The table below lists the maximum gap near the Fermi level and maximum atomic spin moment of 11 point defects in crystals that contain nitrogen, calculated with vdW-DF-cx in SIESTA. The crystal structures used here had been relaxed beforehand with PBEsol.

```
crystal,crystal structure,defect,max. gap near the Fermi level (eV),max. spin moment of an atom (μB)
Ge2SnN4,Imma,6.25% C,0.256,0.34
Ge3Sn3N8,R3,"C-doped, cell of 28 atoms",0.391,0.54
KLiSnN2,P-4m2,"Ga-doped, cell of 30 atoms",0.582,0.15
SiGeSnN4,Pm,6.25% C,0.672,0.57
GaN,wurtzite,"Ga vacancy, cell of 35 atoms",1.464,0.56
Si3Ge3N8,R3,"Si vacancy, cell of 27 atoms",1.970,0.61
NaLi3H8N4,I-4,"Li vacancy (6-fold site), cell of 31 atoms",1.977,0.40
ScAl2GaN4,Pm,"C-doped, +3% biaxial strain in the (010) plane, cell of 32 atoms",2.096,0.49
Si3N4,P6_3/m,"N vacancy (site 1 of 2), cell of 27 atoms",2.250,0.20
Al3NO3,R-3m,"N vacancy, cell of 55 atoms",2.817,0.36
AlN,wurtzite,"5.56% C, −0.5% biaxial strain in the (0001) plane",3.808,0.51
```

The maximum atomic spin moment and the maximum gap near the Fermi level show no clear relation in this table. The largest maximum gap near the Fermi level in the set belongs to AlN with 5.56% C (3.808 eV), and the smallest belongs to Ge2SnN4 with 6.25% C (0.256 eV).